## Table: product of resistivity and mean free path and Drude plasma energy of crystals that contain carbon

Calculations with r2SCAN in the unnamed code gave the product of resistivity and mean free path and Drude plasma energy listed here. The table holds 15 crystals that contain carbon. The atomic positions and cells were first relaxed with PBEsol. Mean atomic mass comes from the formula alone. No calculation is needed.

```json
[
  {"crystal": "Nb2VCN2", "structure": "I4mm", "mean atomic mass (u)": 46, "resistivity × mean free path (×10⁻¹⁶ Ω m²)": 5.761, "Drude plasma energy (eV)": 6.8},
  {"crystal": "Hf2CN", "structure": "R-3m", "mean atomic mass (u)": 96, "resistivity × mean free path (×10⁻¹⁶ Ω m²)": 10.303, "Drude plasma energy (eV)": 7.0},
  {"crystal": "LaC2", "structure": "I4/mmm", "mean atomic mass (u)": 54, "resistivity × mean free path (×10⁻¹⁶ Ω m²)": 12.473, "Drude plasma energy (eV)": 5.9},
  {"crystal": "Sc2BC2", "structure": "I4/mmm", "mean atomic mass (u)": 25, "resistivity × mean free path (×10⁻¹⁶ Ω m²)": 15.733, "Drude plasma energy (eV)": 3.9},
  {"crystal": "NbAlPC", "structure": "P3m1", "mean atomic mass (u)": 41, "resistivity × mean free path (×10⁻¹⁶ Ω m²)": 15.891, "Drude plasma energy (eV)": 4.3},
  {"crystal": "YNiC2", "structure": "Amm2", "mean atomic mass (u)": 43, "resistivity × mean free path (×10⁻¹⁶ Ω m²)": 21.028, "Drude plasma energy (eV)": 3.2},
  {"crystal": "Ti2VCN2", "structure": "I4mm", "mean atomic mass (u)": 31, "resistivity × mean free path (×10⁻¹⁶ Ω m²)": 8.043, "Drude plasma energy (eV)": 5.6},
  {"crystal": "Ag2BC2", "structure": "I4/mmm", "mean atomic mass (u)": 50, "resistivity × mean free path (×10⁻¹⁶ Ω m²)": 12.690, "Drude plasma energy (eV)": 4.8},
  {"crystal": "RuC2", "structure": "Pmmn", "mean atomic mass (u)": 42, "resistivity × mean free path (×10⁻¹⁶ Ω m²)": 10.580, "Drude plasma energy (eV)": 4.7},
  {"crystal": "LuNiC2", "structure": "Amm2", "mean atomic mass (u)": 64, "resistivity × mean free path (×10⁻¹⁶ Ω m²)": 20.872, "Drude plasma energy (eV)": 3.4},
  {"crystal": "MoSiC2", "structure": "P-4m2", "mean atomic mass (u)": 37, "resistivity × mean free path (×10⁻¹⁶ Ω m²)": 7.969, "Drude plasma energy (eV)": 5.4},
  {"crystal": "CdNi3C", "structure": "Pm-3m", "mean atomic mass (u)": 60, "resistivity × mean free path (×10⁻¹⁶ Ω m²)": 11.484, "Drude plasma energy (eV)": 3.6},
  {"crystal": "LaNiC2", "structure": "Amm2", "mean atomic mass (u)": 55, "resistivity × mean free path (×10⁻¹⁶ Ω m²)": 16.119, "Drude plasma energy (eV)": 3.2},
  {"crystal": "NbSiC2", "structure": "P-4m2", "mean atomic mass (u)": 36, "resistivity × mean free path (×10⁻¹⁶ Ω m²)": 9.694, "Drude plasma energy (eV)": 4.7},
  {"crystal": "NbAlCN", "structure": "P3m1", "mean atomic mass (u)": 36, "resistivity × mean free path (×10⁻¹⁶ Ω m²)": 13.210, "Drude plasma energy (eV)": 3.1}
]
```

- Product of resistivity and mean free path and Drude plasma energy tend to move in opposite directions. Where the product of resistivity and mean free path is larger, the Drude plasma energy is usually lower.
- Compare LaC2 with NbSiC2. LaC2 has the larger product of resistivity and mean free path: 12.473 ×10⁻¹⁶ Ω m² against 9.694 ×10⁻¹⁶ Ω m². Its Drude plasma energy is higher, though: 5.9 eV against 4.7 eV.
- Hf2CN and MoSiC2 are another exception. The product of resistivity and mean free path of Hf2CN is larger, 10.303 ×10⁻¹⁶ Ω m² against 7.969 ×10⁻¹⁶ Ω m². Yet its Drude plasma energy is higher: 7.0 eV against 5.4 eV.
- For the 4 crystals that contain nickel, the mean Drude plasma energy comes to 3.4 eV. For all other crystals, it comes to 5.1 eV.
- The Drude plasma energy ranges from 3.1 eV for NbAlCN to 7.0 eV for Hf2CN.

Keep in mind that some of these crystals exist only on paper. The calculations do not show which ones can be made.